### Table of electron affinity, band gap and ionisation energy for films that contain aluminium

The table below lists the electron affinity, band gap and ionisation energy of 15 films that contain aluminium. I calculated all values with HSE06 in VASP. For the structures themselves I relied on a prior relaxation with PBEsol.

| crystal | crystal structure | film | electron affinity (eV) | band gap (eV) | ionisation energy (eV) |
|---|---|---|---|---|---|
| Al2AsP(11-20) | R3m | 5.9 Å | 5.0 | 0.94 | 5.91 |
| Al3Sb2P(110) | Cmc2_1 | 12.5 Å | 3.7 | 1.87 | 5.57 |
| Al2GaSbAs2(11-20) | P3m1 | 8.3 Å | 4.0 | 1.49 | 5.45 |
| AlSb(110) | zinc blende | 13.1 Å | 4.0 | 1.24 | 5.28 |
| AlIn2Sb2As(11-20) | P3m1 | 6.6 Å | 4.5 | 0.68 | 5.18 |
| YSc2AlN4(010) | Cm | 6.3 Å | 1.8 | 2.47 | 4.22 |
| Al2O3(0001) | R-3c | 6.5 Å | 1.6 | 6.76 | 8.36 |
| Al3As2P(100) | I-4m2 | 7.9 Å | 4.1 | 1.86 | 5.94 |
| AlIn2Sb2P(010) | Cm | 6.6 Å | 4.5 | 0.86 | 5.37 |
| NaAlO2(11-20) | R-3m | 8.6 Å | 1.6 | 4.52 | 6.13 |
| AlBN2(11-20) | P3m1 | 5.7 Å | 2.4 | 3.50 | 5.87 |
| Al5B2N7(110) | – | 11 Å, B at the surface | 4.8 | 2.48 | 7.32 |
| AlIn2SbAs2(010) | Imm2 | 8.7 Å | 3.7 | 1.33 | 5.07 |
| AlAs(11-20) | wurtzite | 6.0 Å | 4.3 | 1.63 | 5.90 |
| Al5As2P3(11-20) | R3m | 3.9 Å | 3.5 | 2.84 | 6.36 |

- A larger electron affinity usually goes with a smaller band gap here.
- The tendency does not hold for Al5B2N7(110) and AlIn2SbAs2(010). The electron affinity of Al5B2N7(110) is 4.8 eV and that of AlIn2SbAs2(010) is 3.7 eV, but the band gap of Al5B2N7(110), 2.48 eV, is larger than the 1.33 eV of AlIn2SbAs2(010).
- If I take the 6 crystals that contain antimony, their band gaps average 1.25 eV. For the rest of the table the average is 3.00 eV.
- The band gap ranges from 0.68 eV for AlIn2Sb2As(11-20) to 6.76 eV for Al2O3(0001).